Arsenic-doped crystals that contain oxygen compared by change in volume per atom, distance to the site's neighbours and gap between filled and empty levels

This covers 13 arsenic-doped crystals that contain oxygen. The change in volume per atom, distance to the site's neighbours and gap between filled and empty levels in the table were all obtained from r2SCAN calculations in VASP.

| crystal | crystal structure | defect | change in volume (%) | mean distance to neighbours (Å) | gap between filled and empty levels (eV) |
|---|---|---|---|---|---|
| ScAlCO | R-3m | As-doped, cell of 32 atoms | 3.826 | 2.299 | 0.000 |
| BPO4 | I-4 | As-doped, cell of 30 atoms | 1.885 | 1.688 | 6.429 |
| CdSb2O6 | P-31m | As-doped, cell of 27 atoms | -2.265 | 1.854 | 2.364 |
| ZnAg2SiO4 | Pc | As-doped, cell of 32 atoms | 3.166 | 2.351 | 0.196 |
| BaSrCa2Sb2O | I4mm | As-doped, cell of 35 atoms | 4.079 | 2.760 | 0.000 |
| KPTeH2O3 | Cm | As-doped, cell of 32 atoms | 1.288 | 1.737 | 2.466 |
| SnO2 | I4_1/amd | As-doped, cell of 30 atoms | 4.542 | 2.506 | 0.799 |
| YPO4 | I4_1/amd | As-doped, cell of 36 atoms | 1.815 | 1.683 | 5.431 |
| SiCO4 | I4_1md | As-doped, cell of 24 atoms | 4.525 | 1.715 | 0.044 |
| ScPO4 | I4_1/amd | As-doped, cell of 36 atoms | 1.905 | 1.679 | 5.011 |
| CuBiSeO | P4/nmm | As-doped, cell of 32 atoms | 0.402 | 2.430 | 0.000 |
| Ba5Ta4O15 | P-3m1 | As-doped, cell of 24 atoms | 7.433 | 2.527 | 0.000 |
| Al2O3 | R-3c | As-doped, cell of 40 atoms | 2.800 | 2.093 | 4.144 |

A similar distance to the site's neighbours doesn't mean a similar gap between filled and empty levels here. As-doped YPO4 and As-doped SiCO4 have 1.683 Å and 1.715 Å, but 5.431 eV and 0.044 eV. Going up in distance to the site's neighbours, the gap between filled and empty levels mostly goes down: a larger distance to the site's neighbours tends to come with a smaller gap between filled and empty levels. One exception is As-doped SnO2 compared with As-doped ScAlCO: the distance to the site's neighbours of As-doped SnO2 is larger (2.506 Å against 2.299 Å), but its gap between filled and empty levels is larger, at 0.799 eV against 0.000 eV. The 4 crystals that contain phosphorus have a mean gap between filled and empty levels of 4.834 eV. The rest come to 0.839 eV.